The table lists band gap and mean nearest-neighbour distance for 10 films with (10-11) faces, all calculated with r2SCAN+D3(BJ) in the unnamed plane-wave code.

| crystal | crystal structure | film | band gap (eV) | mean nearest-neighbour distance (Å) |
|---|---|---|---|---|
| Ca2SF2(10-11) | P-3m1 | 9.0 Å | 1.410 | 2.30 |
| LiNbO3(10-11) | R-3 | 8.7 Å | 4.099 | 1.88 |
| GeO2(10-11) | P3_121 | 13.8 Å | 1.112 | 1.71 |
| Zr3O2(10-11) | R-3c | 6.9 Å | 0.000 | 2.16 |
| Ag(10-11) | P6_3/mmc | 4.2 Å | 0.000 | 2.83 |
| ZnGeO3(10-11) | R-3 | 12.4 Å | 2.452 | 1.84 |
| MgZn2N2(10-11) | P-3m1 | 12.8 Å | 0.681 | 2.06 |
| Al2O3(10-11) | R-3c | 9.9 Å | 4.521 | 1.79 |
| GaInO3(10-11) | R-3 | 8.6 Å | 1.746 | 1.91 |
| ThAg2(10-11) | P6/mmm | 10.3 Å | 0.000 | 2.91 |

A mean band gap of 2.322 eV belongs to the 6 crystals that contain oxygen. For the remaining crystals it is 0.523 eV. As a rule, a larger band gap goes with a smaller mean nearest-neighbour distance in this table. Compare LiNbO3(10-11) with GeO2(10-11): LiNbO3(10-11) has the larger band gap, 4.099 eV against 1.112 eV, and still its mean nearest-neighbour distance (1.88 Å) is larger than that of GeO2(10-11) (1.71 Å). Likewise, Ca2SF2(10-11) has a larger band gap than MgZn2N2(10-11) (1.410 eV vs. 0.681 eV), and still the mean nearest-neighbour distance of Ca2SF2(10-11), 2.30 Å, is larger than that of MgZn2N2(10-11), 2.06 Å.